Crystals that contain oxygen compared by formation energy, Poisson's ratio and transverse speed of sound

For 8 crystals that contain oxygen, the formation energy, Poisson's ratio and transverse speed of sound were calculated with PBEsol, using Quantum ESPRESSO, and the results are collected in the following table. The column of mean atomic mass is obtained from the formula of each crystal rather than from the calculations.

```
crystal,formation energy (eV/atom),mean atomic mass (u),Poisson's ratio,transverse speed of sound (km/s)
LaYO3 (P-6m2),-3.329,55.16,0.34,2.87
GaInCu2O4 (P-3m1),-1.235,46.95,0.36,2.64
MgSc2O4 (R3m),-3.291,25.46,0.32,4.15
Na6SO5 (P3),-1.043,20.83,0.36,2.35
GeO2 (rutile),-1.763,34.88,0.26,4.62
CdP2O6 (P-31m),-1.951,30.04,0.29,4.15
CO2 (P3_221),-0.884,14.67,0.18,6.87
BaNb2PbO6 (Fm-3m),-2.523,62.63,0.34,2.92
```

CO2 stands at the upper end of the range, with a transverse speed of sound of 6.87 km/s, and Na6SO5 at the lower end, with 2.35 km/s. Crystals with a higher Poisson's ratio tend, on the whole, to have a lower transverse speed of sound.